Table of mean nearest-neighbour distance and shear modulus for a set of crystals that contain tin

This report covers 10 crystals that contain tin. Their mean nearest-neighbour distance and shear modulus were obtained from rVV10 calculations carried out in the unnamed code and are given in the following table. Calculations of this type do not indicate whether each of these crystals can be synthesised. Some are known only on paper.

```
crystal          structure  mean nearest-neighbour distance (Å)  shear modulus (GPa)
SnH22C16Br6N2F2        P-1                               1.3358                  3.5
Sn3Te5Se                R3                               3.0002                  8.7
GeSnTe2             Pmc2_1                               2.8691                 12.1
Ge2Sn2TeSe2S            Pm                               2.6939                 15.3
GeSnSe2S2             P3m1                               2.6175                 16.1
TiSn2TeSeS4             Cm                               2.5728                 16.5
Ge7SnTe4                Cm                               2.6038                 17.4
BaSnO2                P4mm                               2.3662                 18.7
SnS              NiAs type                               2.9697                 22.1
SnS              rock salt                               2.9454                 31.0
```

The values of mean nearest-neighbour distance are bounded by those of Sn3Te5Se and SnH22C16Br6N2F2, at 3.0002 Å and 1.3358 Å respectively. Within this set of crystals, the shear modulus gives no reliable indication of the mean nearest-neighbour distance.